The table gives mean nearest-neighbour distance and maximum zone-centre phonon frequency without LO shift for 8 crystals that contain germanium, calculated with PET-OMat-S in UPET. The mean atomic mass is not a calculated result but follows from the formula.

```
crystal       structure  mean atomic mass (u)  mean nearest-neighbour distance (Å)  max. phonon at Γ, no LO shift (cm⁻¹)
Si5Ge             I-4m2                 35.51                                 2.38                                 490.9
SiGe              P-3m1                 50.36                                 2.41                                 466.0
Si6GeSn5             Cm                 69.56                                 2.48                                 446.8
VW2Si3Ge3          I4mm                 80.09                                 2.61                                 389.2
Pd3PtSi3Ge           Pm                 83.90                                 2.46                                 358.6
Pd5RuGe3           Amm2                 94.56                                 2.51                                 262.7
TaGe        zinc blende                126.79                                 2.53                                 232.3
Ge3SnSe4           Cmmm                 81.56                                 2.85                                 164.5
```

As a rule, though not in every case, the crystals with a higher mean atomic mass have a lower maximum zone-centre phonon frequency without LO shift. Pd5RuGe3 and Ge3SnSe4 go against this tendency. The mean atomic mass of Pd5RuGe3 is 94.56 u and that of Ge3SnSe4 is 81.56 u, but the maximum zone-centre phonon frequency without LO shift of Pd5RuGe3, 262.7 cm⁻¹, is higher than that of Ge3SnSe4, 164.5 cm⁻¹.